What follows is a table of 13 crystals that contain indium together with their band gaps. The values are not measured but calculated, using GLLB-SC as implemented in GPAW. The geometries on which these values rest were obtained earlier by relaxation with PBE. The mean atomic mass in the table is not a result of the calculations but follows directly from the chemical formula.

| crystal | structure | band gap (eV) | mean atomic mass (u) |
|---|---|---|---|
| InNO4 | P3_221 | 3.8 | 32.14 |
| Al2GaInN4 | P-42m | 3.1 | 36.82 |
| AlGa6InN8 | Pm | 2.4 | 42.01 |
| Ga3InN4 | Pmc2_1 | 1.8 | 47.50 |
| YInN2 | I4_1/amd | 2.1 | 57.94 |
| Al5InAs6 | Cm | 2.2 | 58.27 |
| GaInP2 | R3m | 1.2 | 61.62 |
| Ga5InAs3P3 | P31m | 0.9 | 65.09 |
| GaIn3P4 | P-43m | 1.4 | 67.26 |
| Al2Ga3InAs6 | C2 | 1.2 | 68.96 |
| Ga7InAs7P | Cm | 0.4 | 72.39 |
| LiIn2CuSe4 | I-4 | 1.4 | 77.00 |
| In4AsP3 | Amm2 | 0.7 | 78.39 |

The band gap broadly moves against the mean atomic mass, so that crystals whose mean atomic mass is higher tend to have a band gap that is smaller. Compare LiIn2CuSe4 and Ga5InAs3P3. Although the mean atomic mass of LiIn2CuSe4 is higher (77.00 u against 65.09 u), its band gap (1.4 eV) is larger than the 0.9 eV of Ga5InAs3P3. Averaged over the 5 crystals that contain nitrogen, the band gap comes to 2.6 eV, compared with 1.2 eV for the remainder. Among these crystals the band gap is largest for InNO4, at 3.8 eV, and smallest for Ga7InAs7P, at 0.4 eV.